# Films that contain scandium: density of states near the Fermi level, mean nearest-neighbour distance and work function

For 9 films that contain scandium, the density of states near the Fermi level, mean nearest-neighbour distance and work function were calculated with PBEsol using GPAW, and the results are given below.

| crystal | crystal structure | film | DOS within 0.2 eV of the Fermi level (states/eV per atom) | mean nearest-neighbour distance (Å) | work function (eV) |
|---|---|---|---|---|---|
| ScRu(110) | CsCl type | 9.0 Å | 1.0 | 2.690 | 4.088 |
| ScAg(110) | CsCl type | 7.2 Å | 1.2 | 2.855 | 3.606 |
| Sc3CoC4(010) | Immm | 6.4 Å | 0.7 | 1.801 | 4.124 |
| ScHfPt3Si2(010) | – | 9 Å, Hf at the surface | 0.4 | 2.544 | 4.271 |
| ScTaGe4(110) | F222 | 4.4 Å | 0.6 | 2.668 | 3.950 |
| Ca2MgScSi2(11-20) | – | 9 Å, Sc at the surface | 0.9 | 2.779 | 3.484 |
| ScZrGa2(110) | Pmmm | 4.8 Å | 1.0 | 2.863 | 3.935 |
| ScTiIr6(111) | – | 9 Å, Ti at the surface | 1.2 | 2.640 | 5.008 |
| LiScIr6(111) | – | 9 Å, Li at the surface | 1.0 | 2.656 | 4.840 |

The mean nearest-neighbour distance ranges from 1.801 Å for Sc3CoC4(010) to 2.863 Å for ScZrGa2(110). As a tendency, the mean nearest-neighbour distance decreases as the work function increases, so crystals with a larger work function mostly show a smaller mean nearest-neighbour distance. Compared with Ca2MgScSi2(11-20), ScZrGa2(110) has a larger work function (3.935 eV against 3.484 eV) but a larger mean nearest-neighbour distance (2.863 Å against 2.779 Å), which runs against the trend.